# Volume per atom, maximum zone-centre phonon frequency without LO shift and minimum optical phonon frequency for crystals of space group Pm

This table holds volume per atom, maximum zone-centre phonon frequency without LO shift and minimum optical phonon frequency of 8 crystals of space group Pm. None of it is measured. I calculated everything with PET-MAD-S 1.6 in UPET.

<table>
<tr><th>crystal</th><th>volume per atom (Å³)</th><th>max. phonon at Γ, no LO shift (cm⁻¹)</th><th>min. optical phonon at Γ (cm⁻¹)</th></tr>
<tr><td>Mo2Sn2N5F5</td><td>15.0</td><td>1083.5</td><td>-585.4</td></tr>
<tr><td>TaNbAs2O10</td><td>12.4</td><td>944.3</td><td>-146.6</td></tr>
<tr><td>ZrWO5</td><td>13.6</td><td>910.0</td><td>-145.7</td></tr>
<tr><td>Pt4Si3Ge</td><td>15.5</td><td>376.2</td><td>-26.5</td></tr>
<tr><td>Zn2Pb4Te5Se</td><td>33.6</td><td>215.6</td><td>10.4</td></tr>
<tr><td>Al6Sb3As2P</td><td>25.6</td><td>391.0</td><td>49.9</td></tr>
<tr><td>Al4SeS3</td><td>23.9</td><td>472.3</td><td>69.5</td></tr>
<tr><td>Ti3TaSi4</td><td>14.8</td><td>460.2</td><td>136.4</td></tr>
</table>

Crystals with a larger volume per atom mostly have a lower maximum zone-centre phonon frequency without LO shift. One exception: Mo2Sn2N5F5 has a larger volume per atom than ZrWO5, 15.0 Å³ against 13.6 Å³, but its maximum zone-centre phonon frequency without LO shift is higher, 1083.5 cm⁻¹ against 910.0 cm⁻¹. Of all entries, Zn2Pb4Te5Se has the largest volume per atom (33.6 Å³) and TaNbAs2O10 the smallest (12.4 Å³).

Reading the table: a minus sign marks an imaginary frequency. I treat that as a sign that this form of the structure is unstable. Calculations of this kind do not show whether all of these crystals can be made. Some exist only on paper.